Listed here are the minimum direct gap, ionisation energy and electron affinity of 6 single layers, each value calculated with revPBE in Quantum ESPRESSO 7.5. I had relaxed the crystal structures with PBE+D3(BJ) before these calculations.

| crystal | minimum direct gap (eV) | ionisation energy (eV) | electron affinity (eV) |
|---|---|---|---|
| HfS2 | 2.2 | 6.319 | 5.0 |
| NiO2 | 1.4 | 7.967 | 6.7 |
| MoS2 | 1.8 | 5.819 | 4.0 |
| WS2 | 1.9 | 5.580 | 3.7 |
| GaInSeS | 1.4 | 5.782 | 4.3 |
| Sb2S3 | 1.0 | 5.728 | 4.9 |

The ionisation energy tends to grow with the electron affinity, with some exceptions. The tendency does not hold for Sb2S3 and MoS2. The electron affinity of Sb2S3 is larger (4.9 eV against 4.0 eV), but its ionisation energy (5.728 eV) is lower than that of MoS2 (5.819 eV). In this table the largest electron affinity belongs to NiO2, with 6.7 eV, and the smallest electron affinity to WS2, with 3.7 eV.